Below are calculated values for 11 point defects in crystals that contain phosphorus. The table gives the maximum gap near the Fermi level and defect formation energy, computed with PBE in Quantum ESPRESSO.

```
crystal,crystal structure,defect,max. gap near the Fermi level (eV),defect formation energy (eV)
GaAlP2,Cm,"Al-on-Ga antisite (site 2 of 2), cell of 32 atoms",1.5,-0.43
B4PN3,P-43m,"P-on-N antisite, cell of 64 atoms",1.5,2.39
Ga3InP4,R3m,"H interstitial, cell of 33 atoms",0.9,1.82
Ga2AsP,P-4m2,"P-on-As antisite, cell of 32 atoms",0.8,-0.18
K4Na2Al2As3P,Cm,"As-on-Al antisite, cell of 24 atoms",0.7,1.73
GaInP2,R3m,"Li interstitial, cell of 29 atoms",0.6,0.15
Al4AsP3,P-43m,"As-on-Al antisite, cell of 32 atoms",0.6,2.53
AlInAsP,R3m,"Al interstitial, cell of 29 atoms",0.5,2.76
K4HgP2,R-3m,"Hg vacancy, cell of 27 atoms",0.5,2.76
In2AsP,R3m,"P vacancy, cell of 27 atoms",0.5,2.45
Al3Ga3As2P4,Pmm2,"As-on-Al antisite (site 1 of 3), cell of 24 atoms",0.2,2.52
```

The 6 crystals that contain arsenic have a mean maximum gap near the Fermi level of 0.6 eV. The others have a mean of 1.0 eV. As a tendency, the defect formation energy is lower in crystals whose maximum gap near the Fermi level is larger. An exception to the trend: the P-on-N antisite in B4PN3 has a larger maximum gap near the Fermi level than the Li interstitial in GaInP2 (1.5 eV against 0.6 eV), but a higher defect formation energy (2.39 eV against 0.15 eV). The defects are neutral. Their energies are for atoms exchanged with the pure elements.